We calculated the mean nearest-neighbour distance and density of 14 crystals of three elements with PBE, using GPAW. The values are collected below. The column for mean atomic mass is taken from the formula of each crystal rather than calculated.

| crystal | structure | mean nearest-neighbour distance (Å) | mean atomic mass (u) | density (g/cm³) |
|---|---|---|---|---|
| K3NaAg8 | P3m1 | 3.0960 | 84 | 5.7 |
| LuPtSn | P-62m | 2.8608 | 163 | 12.7 |
| LiMg2Au | Heusler | 2.8506 | 63 | 5.9 |
| ZnIn2Ge | Cmcm | 2.7653 | 92 | 6.7 |
| KCu4As2 | R-3m | 2.6041 | 63 | 5.7 |
| NbMoAs4 | Cm | 2.6035 | 81 | 7.6 |
| Ta3NbP4 | Pmmm | 2.5154 | 95 | 9.7 |
| Mg2SeS | R3m | 2.4982 | 40 | 2.7 |
| Si3Ge8Sn3 | Cm | 2.4958 | 73 | 4.8 |
| Li2VS2 | P-4m2 | 2.4351 | 26 | 2.3 |
| CuAgCl2 | P-4m2 | 2.4264 | 61 | 4.3 |
| CoNiSi4 | R-3m | 2.3165 | 38 | 4.9 |
| Mg3Cd2O5 | R-3m | 2.1946 | 38 | 5.6 |
| CuScO2 | R-3m | 1.9239 | 35 | 4.5 |

The mean atomic mass mostly follows the mean nearest-neighbour distance. A crystal whose mean nearest-neighbour distance is larger usually also has a higher mean atomic mass. LiMg2Au and Ta3NbP4 break the pattern. LiMg2Au has the larger mean nearest-neighbour distance, 2.8506 Å to 2.5154 Å, but its mean atomic mass is lower, 63 u to 95 u.